How crystals that contain scandium compare in density and formation energy

For 15 crystals that contain scandium, we calculated the density and formation energy. The calculations used LAK and were carried out in VASP 6.6.1.

| crystal | structure | density (g/cm³) | formation energy (eV/atom) |
|---|---|---|---|
| RbK2ScCl6 | Fm-3m | 2.10 | -2.326 |
| Sc2Si2O7 | C2/m | 3.33 | -3.503 |
| Sc3AlO | Pm-3m | 3.43 | -1.528 |
| ScAlN2 | P4/mmm | 4.06 | -1.515 |
| ScGaN2 | P3m1 | 4.44 | -1.202 |
| Sc2Sn2O7 | C2/m | 4.50 | -2.705 |
| ScGaO3 | R3m | 4.53 | -2.748 |
| Sc3InO | Pm-3m | 4.83 | -1.545 |
| KScSn2O6 | Pmm2 | 5.03 | -2.321 |
| ScAlGaInO6 | R3 | 5.48 | -2.795 |
| La2ScAlO6 | R-3 | 5.97 | -3.772 |
| ScGa2N3 | Immm | 6.04 | -0.777 |
| KScHf2O6 | Amm2 | 6.42 | -3.481 |
| Ba2ScTaO6 | Fm-3m | 6.90 | -3.567 |
| ScIr | CsCl type | 11.52 | -1.209 |

ScGa2N3 has the highest formation energy in the table. The lowest belongs to La2ScAlO6. The density and the formation energy do not follow each other in any obvious way. The mean formation energy comes to -1.165 eV/atom for the 3 crystals that contain nitrogen. It comes to -2.625 eV/atom for all the others. Take La2ScAlO6 and ScGa2N3. Their density is almost equal, at 5.97 g/cm³ and 6.04 g/cm³. Yet the formation energy is -3.772 eV/atom for one and -0.777 eV/atom for the other.